The table below lists the elastic constant C11, Debye temperature and density of 19 crystals of three elements, all calculated with GFN1-xTB in tblite.

| crystal | C11 (GPa) | elastic Debye temperature (K) | density (g/cm³) |
|---|---|---|---|
| InB3P4 (I-42m) | 184.7 | 549.87 | 3.71 |
| Si4GeC5 (I-4m2) | 396.5 | 890.57 | 3.55 |
| Si5GeSn2 (P3m1) | 99.8 | 309.90 | 3.78 |
| Al4InP5 (R3m) | 117.4 | 405.49 | 2.79 |
| Ti4MoN3 (P6_3/mmc) | 274.5 | 506.55 | 5.93 |
| HfV3C4 (Pm-3m) | 493.8 | 580.63 | 8.20 |
| In5P4N (R3m) | 103.5 | 257.53 | 4.77 |
| SiGe7Sn4 (P3m1) | 79.7 | 196.78 | 5.25 |
| Si9GeSn6 (R3m) | 64.7 | 189.19 | 4.13 |
| ScGa3N4 (Pm-3m) | 245.4 | 570.29 | 6.59 |
| Si5PbN8 (R-3m) | 422.1 | 815.59 | 5.59 |
| SiGeSn2 (P-4m2) | 82.8 | 196.84 | 5.03 |
| Al4Ga3As7 (R3m) | 106.7 | 300.36 | 4.41 |
| Ga3InAs4 (P3m1) | 94.9 | 250.61 | 5.32 |
| In3As2P (P3m1) | 83.1 | 196.78 | 5.28 |
| In3AsP2 (P3m1) | 94.7 | 230.05 | 4.93 |
| Al5InP6 (P3m1) | 114.7 | 403.27 | 2.70 |
| HfSi5N8 (R-3m) | 435.3 | 829.45 | 5.43 |
| Ag2ICl (R-3m) | 80.0 | 161.53 | 6.23 |

Crystals with a higher elastic constant C11 mostly show a higher Debye temperature too, even if a few do not follow this pattern. Compare HfV3C4 with Si4GeC5. Although HfV3C4 has the higher elastic constant C11 (493.8 GPa versus 396.5 GPa), its Debye temperature of 580.63 K is lower than that of Si4GeC5, which is 890.57 K. The 5 crystals that contain nitrogen have a mean Debye temperature of 595.88 K, the others one of 347.28 K.